**Lattice parameter a and formation energy for a set of crystals of space group I4/m that contain phosphorus**

The following values of the lattice parameter a and formation energy refer to 10 crystals of space group I4/m that contain phosphorus and were obtained from PBE calculations performed with VASP. No calculation enters the mean atomic mass, which is determined by the formula of each crystal. Calculations of this kind do not establish whether all of these crystals can be made, and some of them exist only on paper.

| crystal | a (Å) | mean atomic mass (u) | formation energy (eV/atom) |
|---|---|---|---|
| Sc5PN4 | 7.39 | 31.2 | -1.64 |
| Fe8Ni4P5 | 8.51 | 49.2 | -0.39 |
| NbV4Cu4P4 | 9.82 | 51.9 | -0.47 |
| NdFe4P4 | 7.66 | 54.6 | -0.65 |
| Co8Ni4As4P | 8.71 | 61.0 | -0.24 |
| Nb5Mn4P4 | 9.93 | 62.2 | -0.80 |
| NaHo4Co10P10 | 8.56 | 63.3 | -0.94 |
| Nb5Co4P4 | 9.96 | 63.4 | -0.83 |
| Ta5Ni4P4 | 9.95 | 97.2 | -0.79 |
| Ta5Co4P4 | 9.91 | 97.3 | -0.77 |

Among the crystals listed, Nb5Co4P4 has the largest lattice parameter a, at 9.96 Å, and Sc5PN4 the smallest, at 7.39 Å. A tendency can be seen for the mean atomic mass to be higher in those crystals whose lattice parameter a is larger. The tendency does not hold for NbV4Cu4P4 and NaHo4Co10P10. With a lattice parameter a of 9.82 Å, NbV4Cu4P4 exceeds NaHo4Co10P10 (8.56 Å) in this respect, but its mean atomic mass of 51.9 u is lower than that of NaHo4Co10P10, which is 63.3 u. The same departure is seen for Nb5Co4P4 relative to Ta5Co4P4: with 9.96 Å against 9.91 Å, Nb5Co4P4 has the larger lattice parameter a, and yet its mean atomic mass (63.4 u) is lower than that of Ta5Co4P4 (97.3 u).